We calculated the Grüneisen parameter and heat capacity at 300 K of 7 crystals that contain germanium with LDA, running the calculations in VASP. The table gathers the results.

```
crystal     structure  Grüneisen parameter at 300 K  isobaric heat capacity at 300 K (J/(K·mol of atoms))
Mg4SiGe        P4/mmm                           1.4                                                  23.1
SiGe      zinc blende                           0.6                                                  21.5
CdGeN2           R-3m                           2.0                                                  20.3
Mg8SiGe3        Pm-3m                           1.4                                                  23.3
Mg8Si3Ge        Pm-3m                           1.4                                                  23.0
LiPd2Ge       Heusler                           2.3                                                  23.6
ZnGeN2           R-3m                           2.3                                                  20.1
```

Plotting heat capacity at 300 K against Grüneisen parameter for these crystals would give no clear trend.